The following values of the distance to the site's neighbours and change in volume per atom refer to 17 point defects in crystals that contain iridium and were obtained from PBEsol calculations performed with VASP 6.6.1.

```
crystal      crystal structure                                             defect  mean distance to neighbours (Å)  change in volume (%)
AlIr                 CsCl type                         Sn-doped, cell of 32 atoms                            2.655                  1.95
Ir2Se3                    Pbcn                                           12.5% Co                            2.413                 -1.59
IrSb3                     Im-3                         Pd-doped, cell of 32 atoms                            2.653                  0.91
LaIrSi3                   I4mm                                           16.7% Al                            2.619                  1.81
Ir                         fcc                                           6.25% Co                            2.683                 -1.41
NiIrSi2                 Pmn2_1                                           12.5% Cu                            2.543                 -0.83
Al6CoCu2Ir3               Amm2                                           16.7% Ru                            2.717                 -0.21
Ir3Ru7                    P3m1                                           4.76% Mn                            2.637                 -0.62
IrO2                    rutile                         Ga-doped, cell of 24 atoms                            1.972                 -0.60
PdIr2                   I4/mmm  11.1% In, −0.8% biaxial strain in the (001) plane                            2.769                  1.13
ZnIr2B2                 I4/mmm                         Au-doped, cell of 25 atoms                            2.780                  2.07
Al3CuIr2Ru2              I-4m2                                           16.7% Ge                            2.560                  0.25
IrSi                     P2_13                         Ni-doped, cell of 32 atoms                            2.689                 -0.78
TaIrSi                    Pnma                         Pt-doped, cell of 24 atoms                            2.437                  0.24
LiIr3                     Imm2                                            3.7% Pd                            2.675                  0.03
IrS2                      Pa-3                                           12.5% Sb                            2.594                  5.35
Li2IrReO6                   R3                         Mo-doped, cell of 40 atoms                            1.917                  0.16
```

The distance to the site's neighbours ranges from 1.917 Å for Mo-doped Li2IrReO6 to 2.780 Å for Au-doped ZnIr2B2. For this set of crystals, knowing the distance to the site's neighbours gives little indication of the change in volume per atom. The distance to the site's neighbours hardly distinguishes Al3CuIr2Ru2 with 16.7% Ge (2.560 Å) from IrS2 with 12.5% Sb (2.594 Å), whereas the change in volume per atom does, being 0.25 % for the former and 5.35 % for the latter.